The table below lists the elastic constant C13 and formation energy of 9 crystals that contain arsenic, calculated with PET-OMAD-S in UPET.

```
crystal              C13 (GPa)  formation energy (eV/atom)
B2AsN (P-4m2)              152                       0.003
AlIn4As3N2 (R3m)            53                       0.061
Ga2AsP (I-42d)              53                      −0.356
Zn3InAs2P (P-6m2)           47                      −0.049
Al3BAs2P2 (P3m1)            45                      −0.273
Al3InSb2As2 (P-4m2)         41                      −0.201
Ga2SbAs (P-4m2)             39                      −0.195
BaAgAs (P-6m2)              23                      −0.749
Li3As (P6_3/mmc)             1                      −0.713
```

As the elastic constant C13 becomes higher, the formation energy mostly becomes higher too, with some exceptions. Ga2AsP and Ga2SbAs go against this tendency. The elastic constant C13 is higher for Ga2AsP (53 GPa) than for Ga2SbAs (39 GPa), whereas the formation energy of Ga2AsP, −0.356 eV/atom, is lower than that of Ga2SbAs, −0.195 eV/atom. The highest formation energy here is that of AlIn4As3N2, 0.061 eV/atom, and the lowest is found for BaAgAs, −0.749 eV/atom. Of the crystals in the table, 3 contain indium. Their mean formation energy is −0.063 eV/atom, whereas that of the rest is −0.381 eV/atom.